### Mean nearest-neighbour distance, minimum optical phonon frequency and elastic constant C44 across crystals of two elements

Each row holds one of 15 crystals of two elements, with its mean nearest-neighbour distance, minimum optical phonon frequency and elastic constant C44 as calculated by SevenNet-0 in SevenNet.

```
crystal	structure	mean nearest-neighbour distance (Å)	min. optical phonon at Γ (cm⁻¹)	C44 (GPa)
NbCu	R-3m	2.77	81.62	30
RhW	WC type	2.75	86.72	51
CdSe	wurtzite	2.69	35.38	11
CuMo3	R-3m	2.67	47.45	27
Ni2W3	P4/mmm	2.65	35.09	78
Fe3Pt	Cu3Au type	2.64	78.23	73
Cu4Ag5	I4/mmm	2.64	51.76	35
Fe3Pd	Cu3Au type	2.64	-39.79	89
Fe3Sn	Fm-3m	2.61	115.73	21
V2Mo	P6_3/mmc	2.57	80.19	35
FeNi2	I4/mmm	2.44	149.27	60
Si3Ge	R3m	2.38	117.37	37
Ge11C	P3m1	2.35	30.30	21
Na2O	Pn-3m	2.16	-95.15	9
WO3	P4/nmm	1.89	-33.06	57
```

Across these crystals, the minimum optical phonon frequency and the elastic constant C44 do not relate in any obvious pattern. At 89 GPa, the elastic constant C44 of Fe3Pd is the highest in the table. Na2O sits at the other end with 9 GPa. For the 4 crystals that contain iron, the elastic constant C44 averages 61 GPa, compared with 36 GPa for the rest.

Read each negative frequency in the table as an imaginary one. It indicates that the structure is not stable in this form.